## Calculated net spin moment per atom and band gap on the k-point mesh of crystals that contain manganese

Using PBE+U in VASP 6.6.1, we calculated the net spin moment per atom and band gap on the k-point mesh of 11 crystals that contain manganese, and the results are collected in the table below. Gaps under 0.1 eV are given as zero.

| crystal | structure | net moment per atom (μB) | gap on the k-point mesh (eV) |
|---|---|---|---|
| EuMnSi | Pnma | 1.425 | 0.00 |
| K2Mn6O13 | C2/m | 0.857 | 0.00 |
| ScMn2BiO6 | R3 | 0.800 | 0.66 |
| K2MnCrF8 | P2_1/c | 0.583 | 1.68 |
| Ca4MnRuO8 | P4/mmm | 0.321 | 0.00 |
| MnFe4O8 | C2/m | 0.231 | 0.00 |
| SrMn4CrO7 | Cmc2_1 | 0.174 | 0.00 |
| Mn8Cd3CoO16 | C222 | 0.107 | 1.23 |
| Ba2Mn3F10 | C2/m | 0.000 | 3.86 |
| MnSi2O5 | C2/c | 0.000 | 3.82 |
| K2MnFeF7 | Imma | 0.000 | 2.08 |

Where the band gap on the k-point mesh is larger, the net spin moment per atom is usually smaller. The comparison of ScMn2BiO6 with MnFe4O8 goes against the trend. With 0.66 eV to 0.00 eV, ScMn2BiO6 has the larger band gap on the k-point mesh, but with 0.800 μB to 0.231 μB, its net spin moment per atom is the larger of the two.

These results do not reveal whether each crystal can be produced in practice. A few of them exist only on paper.